# Elastic constant C12 and refractive index of crystals that contain nitrogen

This table contains calculated values of the elastic constant C12 and refractive index for 11 crystals that contain nitrogen. The calculations were made with PBEsol in VASP 6.6.1.

| crystal | structure | C12 (GPa) | long-wavelength refractive index |
|---|---|---|---|
| Al6P5N | P31m | 70 | 2.91 |
| NaNbN2 | R-3m | 83 | 3.27 |
| Sc4InN5 | I4/m | 113 | 3.17 |
| Zr2N2O | I4/mmm | 132 | 2.44 |
| YAlN2 | R-3m | 139 | 2.87 |
| Sc2AlGaN4 | I-4 | 139 | 2.50 |
| YScGaN3 | P3m1 | 140 | 3.13 |
| ScAl2InN4 | P-42m | 141 | 2.45 |
| GaN | zinc blende | 147 | 2.44 |
| AlGa2BN4 | P-42m | 161 | 2.35 |
| Si3N4 | I-43d | 204 | 2.18 |

A tendency is seen for the elastic constant C12 to be lower in crystals whose refractive index is higher. This does not hold for YScGaN3 and Zr2N2O. The refractive index of YScGaN3 is higher, 3.13 against 2.44, while its elastic constant C12 is higher, 140 GPa against 132 GPa. Sc4InN5 and Al6P5N also run counter to the tendency, since for Sc4InN5 a higher refractive index (3.17 vs. 2.91 for Al6P5N) is accompanied by a higher elastic constant C12 (113 GPa vs. 70 GPa for Al6P5N). The elastic constant C12 ranges from 70 GPa for Al6P5N to 204 GPa for Si3N4. A similar refractive index does not imply a similar elastic constant C12: Al6P5N and YAlN2 have 2.91 and 2.87 but 70 GPa and 139 GPa.